Listed below are the ionisation energy, minimum direct gap and electron affinity of 7 films with (100) faces, as calculated with PBEsol+D3(BJ) in VASP. For the crystal structures, a prior relaxation with PBE was used.

| crystal | crystal structure | film | ionisation energy (eV) | minimum direct gap (eV) | electron affinity (eV) |
|---|---|---|---|---|---|
| AlGa2As2N(100) | I-4m2 | 3.8 Å | 4.91 | 0.383 | 4.531 |
| AlInO3(100) | C2/m | 12.8 Å | 6.70 | 2.354 | 4.408 |
| Ga2SeS2(100) | Imm2 | 5.6 Å | 5.94 | 1.707 | 4.277 |
| MgHg2Te2Se(100) | I-4m2 | 4.6 Å | 5.47 | 1.219 | 4.254 |
| Al2Ga3As5(100) | Imm2 | 8.1 Å | 5.15 | 1.081 | 4.073 |
| SiO2(100) | – | 13 Å, O at the surface | 8.56 | 4.518 | 4.038 |
| Na6PbO5(100) | I4mm | 11.7 Å | 3.67 | 0.228 | 3.485 |

Ordering the table by minimum direct gap reproduces the order by ionisation energy exactly. The 3 crystals that contain oxygen have a mean minimum direct gap of 2.367 eV. For the others, the mean is 1.098 eV.